# Crystals of space group C2/m that contain sulfur: calculated band gap and effective hole mass

Calculations with VASP at the PBE+D3(BJ) level supply the band gap and effective hole mass of the 10 crystals of space group C2/m that contain sulfur assembled in the table.

```
crystal	band gap (eV)	hole mass (mₑ)
WMoS4	0.824	0.68
W2Se3S	0.815	0.81
MoSeS	0.753	0.84
CdSbS3	0.747	0.60
Hf2SnS6	0.686	0.65
BiSeS	0.623	0.47
ZrSn2S6	0.461	0.52
Hf4TiS10	0.404	0.59
TiSn4S10	0.383	0.50
Hf2TiS6	0.302	0.55
```

Of the crystals in the table, MoSeS has the largest effective hole mass, at 0.84 mₑ, while BiSeS has the smallest, at 0.47 mₑ. The data suggest that the band gap is generally larger in crystals whose effective hole mass is larger.

One pair that goes against it is Hf2TiS6 and BiSeS. Although Hf2TiS6 has the larger effective hole mass, 0.55 mₑ compared with 0.47 mₑ, its band gap of 0.302 eV is smaller than the 0.623 eV of BiSeS. Those 3 crystals in the table that contain selenium show a mean effective hole mass of 0.71 mₑ, the rest one of 0.58 mₑ. Although the effective hole masses of CdSbS3 (0.60 mₑ) and Hf4TiS10 (0.59 mₑ) are almost equal, their band gaps differ markedly, at 0.747 eV and 0.404 eV.